# Crystals of three elements: density of states near the Fermi level and net spin moment per atom

Calculations with PBE in VASP gave the density of states near the Fermi level and net spin moment per atom of the 17 crystals of three elements in this table. Before these calculations, the crystal structures were relaxed with PBEsol.

```
crystal    structure  DOS within 0.2 eV of the Fermi level (states/eV per atom)  net moment per atom (μB)
MnHg2Ge2        Fmmm                                                        0.4                      0.16
TiFeO3          Cmcm                                                        0.4                      0.80
TiFeO3           R-3                                                        0.4                      0.80
Fe3Ag3Sb2       P4mm                                                        0.5                      0.86
MnGaCo2      Heusler                                                        0.5                      1.02
NbMnSi2         P2_1                                                        0.6                      0.28
MnNi2Sn      Heusler                                                        0.7                      0.99
Fe2CoPd       P4/mmm                                                        0.7                      1.90
Mn3Zn2Au       P-3m1                                                        0.8                      1.75
ScCrGe2         Cmcm                                                        0.8                      0.43
Cr3Mo3Pb2        R32                                                        0.8                      0.32
CoNiCu          I4mm                                                        0.9                      0.73
Mn3Zn2Ag        Cmmm                                                        0.9                      1.63
CoNiW4          R-3m                                                        1.0                      0.17
Co2Ni2Ag        R-3m                                                        1.2                      0.91
CoPd2Rh         C2/m                                                        1.3                      0.88
Ni2Cu2Ru      I4/mmm                                                        1.3                      0.22
```

Fe2CoPd has the largest net spin moment per atom in the table, 1.90 μB. MnHg2Ge2 has the smallest net spin moment per atom, 0.16 μB. In this table, density of states near the Fermi level and net spin moment per atom show no clear relation.